Computed volume per atom and formation energy of selected crystals of space group C2/m

For 14 crystals of space group C2/m, the table lists volume per atom and formation energy as calculated at the PBEsol level in Quantum ESPRESSO 7.5. The mean atomic mass is not a calculated result but follows directly from the formula.

```
crystal     mean atomic mass (u)  volume per atom (Å³)  formation energy (eV/atom)
In2IBr                       109                 32.52                      −0.668
InSb                         118                 26.10                       0.070
SiGe7                         67                 22.37                       0.010
TaAs2                        110                 17.70                      −0.516
Sr4CoCuN4                     53                 17.64                      −0.584
Zr2ZnAl2Ni                    60                 16.42                      −0.436
CaCdF4                        38                 13.19                      −3.066
YSc2N3                        37                 12.20                      −1.979
Cu5Pt                         85                 12.02                      −0.069
Hf5TiC6                       84                 11.88                      −0.976
CrFe4                         55                 10.95                       0.028
Nb4V2C3N3                     46                 10.13                      −0.879
Ti5C2N3                       31                  9.52                      −1.582
Mg5ZnO6                       24                  9.41                      −2.551
```

The volume per atom ranges from 9.41 Å³ for Mg5ZnO6 to 32.52 Å³ for In2IBr. Crystals with a higher mean atomic mass mostly have a larger volume per atom as well.

The tendency does not hold for Cu5Pt and Sr4CoCuN4. Although Cu5Pt has the higher mean atomic mass, 85 u compared with 53 u, its volume per atom of 12.02 Å³ is smaller than the 17.64 Å³ of Sr4CoCuN4. There is a further exception in my results. For Hf5TiC6 I obtain a mean atomic mass of 84 u and a volume per atom of 11.88 Å³, whereas for CaCdF4 the values are 38 u and 13.19 Å³. So Hf5TiC6 has the higher mean atomic mass, yet its volume per atom is smaller than that of CaCdF4. In2IBr and TaAs2 have nearly the same mean atomic mass (109 u and 110 u) but clearly different volume per atom (32.52 Å³ and 17.70 Å³). Among the 3 entries that contain carbon, the volume per atom averages 10.51 Å³. The remaining crystals average 17.32 Å³.